Calculated basal-plane phonon-limited resistivity at 300 K and bulk modulus for crystals of two elements

Calculated values of basal-plane phonon-limited resistivity at 300 K and bulk modulus for 8 crystals of two elements follow. Method: PBEsol, program: unnamed code.

```
crystal  structure  basal-plane phonon-limited resistivity at 300 K (μΩ cm)  bulk modulus (GPa)
TiW4          R-3m                                                        5              276.73
Ta2Nb    CdI2 type                                                       19              199.18
InAu2       I4/mcm                                                       13              105.86
AgPd3       I4/mmm                                                       11              179.37
HfH2        I4/mmm                                                       12              154.99
Ir3Si2       P-3m1                                                        4              267.43
TiIr3       I4/mmm                                                       21              320.93
W2P3         P-6m2                                                       26              193.07
```

W2P3 has the highest basal-plane phonon-limited resistivity at 300 K in the table, 26 μΩ cm, and Ir3Si2 the lowest, 4 μΩ cm. Bulk modulus and basal-plane phonon-limited resistivity at 300 K look unrelated across these entries.